The following table gives calculated values for 6 single layers that contain sulfur. The density of states near the Fermi level, work function and mean nearest-neighbour distance were computed with PBE, and all runs were performed with GPAW.

| crystal | DOS within 0.2 eV of the Fermi level (states/eV per atom) | work function (eV) | mean nearest-neighbour distance (Å) |
|---|---|---|---|
| TiSnS4 | 0.1 | 6.26 | 2.49 |
| TaBiSe2S2 | 0.2 | 5.64 | 2.59 |
| GeSnTeSeS2 | 0.3 | 5.21 | 2.58 |
| NbRuS4 | 0.3 | 5.04 | 2.40 |
| FeS | 0.5 | 4.84 | 2.18 |
| CoS2 | 1.0 | 5.92 | 2.25 |

The largest mean nearest-neighbour distance in the table belongs to TaBiSe2S2 (2.59 Å), the smallest to FeS (2.18 Å). Where the density of states near the Fermi level is higher, the mean nearest-neighbour distance is usually smaller. TaBiSe2S2 and TiSnS4 form an exception: the higher density of states near the Fermi level belongs to TaBiSe2S2 (0.2 states/eV per atom, compared with 0.1 states/eV per atom), whereas its mean nearest-neighbour distance (2.59 Å) is larger than that of TiSnS4 (2.49 Å).